### The formation energy, density of states near the Fermi level, mean nearest-neighbour distance and density of selected crystals of three elements, as calculated

The table below collects the formation energy, density of states near the Fermi level, mean nearest-neighbour distance and density for 11 crystals of three elements. Every value comes from a PBE calculation carried out in VASP 6.6.1.

```
crystal       structure  formation energy (eV/atom)  DOS within 0.2 eV of the Fermi level (states/eV per atom)  mean nearest-neighbour distance (Å)  density (g/cm³)
Zr3HfN4            C2/m                      -1.766                                                        0.3                               2.2669              8.8
Hf3NbN4            C2/m                      -1.595                                                        0.3                               2.2292             12.4
TiNbN2         I4_1/amd                      -1.379                                                        0.5                               2.1377              6.9
YAu2Si2          I4/mmm                      -0.575                                                        0.2                               2.5897              9.6
InPt5P           P4/mmm                      -0.439                                                        0.2                               2.5611             16.5
YSn2Pb           P4/mmm                      -0.380                                                        0.5                               3.3712              8.1
PdBiSb              P-1                      -0.244                                                        0.4                               2.8064              9.7
TiAl2Ag         Heusler                      -0.074                                                        0.9                               2.7759              5.3
Ga3Ag3Sn2          Pmm2                       0.044                                                        0.4                               2.8917              7.6
Co3Rh2Ru           P3m1                       0.076                                                        1.1                               2.5286             10.6
InAgSn     half-Heusler                       0.102                                                        0.3                               2.9796              7.0
```

The formation energy is highest for InAgSn, with 0.102 eV/atom, and lowest for Zr3HfN4, with -1.766 eV/atom. Across the table, crystals with a higher formation energy tend to have a larger mean nearest-neighbour distance as well, although the trend is not strict. Set against YSn2Pb, Co3Rh2Ru breaks the pattern: with 0.076 eV/atom its formation energy is higher than the -0.380 eV/atom of YSn2Pb, but with 2.5286 Å its mean nearest-neighbour distance is smaller than the 3.3712 Å of YSn2Pb. The same kind of departure appears when TiNbN2 is compared with Zr3HfN4. The formation energy of TiNbN2 is higher, at -1.379 eV/atom versus -1.766 eV/atom, while its mean nearest-neighbour distance is smaller, at 2.1377 Å versus 2.2669 Å. For the 3 crystals that contain nitrogen, the mean formation energy comes to -1.580 eV/atom, against -0.186 eV/atom for the other entries.